Density of states at the Fermi level, lattice parameter a and maximum atomic spin moment of crystals of space group R3

Below are 7 crystals of space group R3. For each one, the table shows the density of states at the Fermi level, lattice parameter a and maximum atomic spin moment that come out of our PBE calculations in the unnamed plane-wave code.

```
crystal    DOS at the Fermi level (states/eV per atom)   a (Å)  max. spin moment of an atom (μB)
CdCuSn2O6                                          0.4  5.4649                               0.6
ZnCuSn2O6                                          0.5  5.3650                               0.6
Cu2GeSnO6                                          0.6  5.2117                               0.7
YV3O6                                              0.6  5.2405                               1.6
TiMn2MoO6                                          0.4  5.1639                               3.8
TiNbMn2O6                                          0.4  5.2071                               3.9
TiTaMn2O6                                          0.4  5.2169                               4.0
```

If we compare any two crystals, the one with the larger maximum atomic spin moment most often has the smaller lattice parameter a. Compare TiTaMn2O6 with TiMn2MoO6. With 4.0 μB against 3.8 μB, TiTaMn2O6 has the larger maximum atomic spin moment, yet its lattice parameter a of 5.2169 Å comes out larger than the 5.1639 Å we find for TiMn2MoO6.